For 9 crystals of three elements, elastic constant C13 and formation energy were calculated with PBE+D3(BJ), using VASP. The table gives the results.

| crystal | structure | C13 (GPa) | formation energy (eV/atom) |
|---|---|---|---|
| WPBr | R3m | 30 | -0.168 |
| Sb2Te2Se | R3m | 29 | -0.164 |
| Zn2IN | P3m1 | 13 | -0.041 |
| Zn2PI | R3m | 10 | -0.347 |
| SnPb3I8 | P-3m1 | 9 | -0.907 |
| ZrAsBr | P3m1 | 9 | -1.005 |
| Sn3PbI8 | P-3m1 | 9 | -0.852 |
| ZrPCl | P3m1 | 9 | -1.162 |
| LiPO3 | R3m | -10 | -2.007 |

Crystals with a higher elastic constant C13 mostly have a higher formation energy as well. The tendency does not always hold. For WPBr, the elastic constant C13 is higher than for Zn2IN (30 GPa against 13 GPa), and still its formation energy is lower (-0.168 eV/atom against -0.041 eV/atom). Zn2IN has the highest formation energy in the table, -0.041 eV/atom. LiPO3 has the lowest, -2.007 eV/atom.